### Table of degree of spin polarisation near the Fermi level and density of states near the Fermi level for crystals that contain lanthanum

In CP2K 2026.2, we ran PBE calculations on 12 crystals that contain lanthanum. The table holds the resulting degree of spin polarisation near the Fermi level and density of states near the Fermi level. Before these calculations, the structures had been relaxed with another method, PBEsol. Keep in mind that the mean atomic mass is given by the formula. It is not an output of the calculations.

```
crystal    structure  mean atomic mass (u)  degree of spin polarisation (%)  DOS within 0.2 eV of the Fermi level (states/eV per atom)
LaMnAs        P4/nmm                  89.6                            57.41                                                       0.67
LaMnSi2         Cmcm                  62.5                            19.20                                                       0.35
LaCrPO        P4/nmm                  59.5                            24.61                                                       0.30
LaFe2BiO6        R32                  55.6                            55.98                                                       0.50
La2GaRuO6     P4/mmm                  54.5                            27.02                                                       0.30
La2ScRuO6      Fm-3m                  52.0                            74.27                                                       0.32
La2AlRuO6        R-3                  50.2                            91.52                                                       0.44
La2AlRuO6      Fm-3m                  50.2                            44.11                                                       0.37
La2GaFeO6     P4/mmm                  49.9                            64.83                                                       0.30
LaFeO3          R-3c                  48.6                            60.66                                                       0.47
La2ScVO6      P4/mmm                  47.0                            94.58                                                       0.28
La2VAlO6      P4/mmm                  45.2                            83.40                                                       0.22
```

Of all crystals in the table, La2ScVO6 has the highest degree of spin polarisation near the Fermi level (94.58 %), and LaMnSi2 has the lowest degree of spin polarisation near the Fermi level (19.20 %). Crystals with a higher degree of spin polarisation near the Fermi level tend to have a lower mean atomic mass. Not every pair fits. Take LaMnAs (degree of spin polarisation near the Fermi level 57.41 %, mean atomic mass 89.6 u) and La2GaRuO6 (degree of spin polarisation near the Fermi level 27.02 %, mean atomic mass 54.5 u): LaMnAs has the higher degree of spin polarisation near the Fermi level, yet its mean atomic mass is higher. Likewise, La2AlRuO6 (R-3) has a higher degree of spin polarisation near the Fermi level than LaFeO3 (91.52 % and 60.66 %), although the mean atomic mass of La2AlRuO6 (R-3), 50.2 u, is higher than the 48.6 u found for LaFeO3.